The table below lists the density and c-axis product of resistivity and mean free path of 7 crystals that contain carbon, calculated with r2SCAN in the unnamed code.

| crystal | structure | density (g/cm³) | c-axis product of resistivity and mean free path (×10⁻¹⁶ Ω m²) |
|---|---|---|---|
| TaVWC2 | R3m | 12.8 | 6.418 |
| Nb2SiC | P-6m2 | 6.7 | 36.272 |
| WSiC2 | R3m | 8.4 | 27.684 |
| WC | WC type | 15.6 | 32.036 |
| TaNbCN | R3m | 11.3 | 22.087 |
| HfTaCN | P4/mmm | 14.1 | 7.102 |
| NbVBC | P3m1 | 6.6 | 7.734 |

At 15.6 g/cm³, WC has the highest density in the table, and NbVBC, at 6.6 g/cm³, has the lowest. Within this set, the density does not follow the c-axis product of resistivity and mean free path in any recognizable way.